Crystals that contain silicon, effective hole mass, mean nearest-neighbour distance, band gap and effective electron mass

This entry collects 14 crystals that contain silicon. For each one I list the effective hole mass, mean nearest-neighbour distance, band gap and effective electron mass, calculated in VASP 6.6.1 at the PBEsol level. A caveat: calculations of this kind don't show which of these crystals can be made, and a few exist only in theory.

| crystal | structure | hole mass (mₑ) | mean nearest-neighbour distance (Å) | band gap (eV) | electron mass (mₑ) |
|---|---|---|---|---|---|
| HfSiS4 | I4_1/amd | 0.94 | 2.203 | 1.596 | 0.3 |
| Hf2SiGe3N8 | R-3m | 0.82 | 1.975 | 2.119 | 0.7 |
| SiSn3O8 | Immm | 1.38 | 1.905 | 1.390 | 0.2 |
| LuNbSiGeO8 | I-4m2 | 3.98 | 1.763 | 2.988 | 2.3 |
| ZnHgSiS4 | I-4 | 0.71 | 2.231 | 1.648 | 0.2 |
| Si2PbC3 | P6_3mc | 0.50 | 1.927 | 0.415 | 0.6 |
| Zr3Si3N8 | P31c | 1.15 | 1.823 | 2.013 | 1.5 |
| Hf2SiN4 | I-42d | 0.98 | 1.837 | 1.448 | 0.5 |
| ZrHfSi2Ge4O16 | C2/m | 1.67 | 1.871 | 1.708 | 0.4 |
| Ti2SiPb3O9 | P4/mmm | 0.40 | 2.047 | 1.146 | 0.6 |
| Cd2SiGeAs2P2 | C2 | 0.15 | 2.373 | 0.739 | 0.1 |
| KLaSiCO6 | Pmn2_1 | 1.84 | 1.663 | 3.739 | 0.6 |
| Nb4Co4Si3Ge | P-43m | 0.55 | 2.413 | 0.843 | 0.2 |
| ZnSi2GeO6 | R3 | 1.32 | 1.814 | 3.137 | 1.0 |

I see a tendency for the effective electron mass to be smaller where the mean nearest-neighbour distance is larger. Compare Hf2SiGe3N8 and Hf2SiN4. The mean nearest-neighbour distance of Hf2SiGe3N8 is larger (1.975 Å against 1.837 Å), and still its effective electron mass is larger (0.7 mₑ against 0.5 mₑ). There is one more case of this kind. Although the mean nearest-neighbour distance of Zr3Si3N8 (1.823 Å) is larger than that of KLaSiCO6 (1.663 Å), the effective electron mass of Zr3Si3N8 is larger, 1.5 mₑ compared with 0.6 mₑ for KLaSiCO6. Similar mean nearest-neighbour distance, different effective electron mass: Zr3Si3N8 has 1.823 Å and 1.5 mₑ, Hf2SiN4 has 1.837 Å and 0.5 mₑ.